**Elastic constant C11 and bulk modulus of crystals that contain tellurium: calculated values**

We calculated the elastic constant C11 and bulk modulus of 9 crystals that contain tellurium with LDA, using CP2K, and collected the results in the table below. Values of the mean atomic mass were taken from the formula of each crystal rather than from the calculations.

```json
[
  {"crystal": "Ga4Te2SeS", "structure": "P3m1", "mean atomic mass (u)": 81, "C11 (GPa)": 88.2, "bulk modulus (GPa)": 31.45},
  {"crystal": "Zn5Te2S3", "structure": "R3m", "mean atomic mass (u)": 68, "C11 (GPa)": 117.4, "bulk modulus (GPa)": 69.33},
  {"crystal": "ZnAl2Te4", "structure": "P-42m", "mean atomic mass (u)": 90, "C11 (GPa)": 63.0, "bulk modulus (GPa)": 42.53},
  {"crystal": "NiTe2", "structure": "Pa-3", "mean atomic mass (u)": 105, "C11 (GPa)": 156.8, "bulk modulus (GPa)": 96.61},
  {"crystal": "GeBi2Te2Se2", "structure": "R3m", "mean atomic mass (u)": 129, "C11 (GPa)": 93.5, "bulk modulus (GPa)": 44.30},
  {"crystal": "CdPbTeSe", "structure": "R3m", "mean atomic mass (u)": 132, "C11 (GPa)": 93.8, "bulk modulus (GPa)": 59.95},
  {"crystal": "ZrSnTe", "structure": "P4/nmm", "mean atomic mass (u)": 113, "C11 (GPa)": 164.0, "bulk modulus (GPa)": 97.57},
  {"crystal": "Al2HgTe4", "structure": "P-42m", "mean atomic mass (u)": 109, "C11 (GPa)": 56.2, "bulk modulus (GPa)": 38.18},
  {"crystal": "Tl2Te5", "structure": "I4/m", "mean atomic mass (u)": 150, "C11 (GPa)": 44.8, "bulk modulus (GPa)": 22.84}
]
```

A higher elastic constant C11 was, as a rule, accompanied by a higher bulk modulus. The comparison of Ga4Te2SeS with ZnAl2Te4 ran counter to this: an elastic constant C11 of 88.2 GPa against 63.0 GPa came with a bulk modulus of 31.45 GPa against 42.53 GPa, so the bulk modulus of Ga4Te2SeS was lower. Of the crystals listed, ZrSnTe had the highest elastic constant C11 (164.0 GPa) and Tl2Te5 the lowest (44.8 GPa).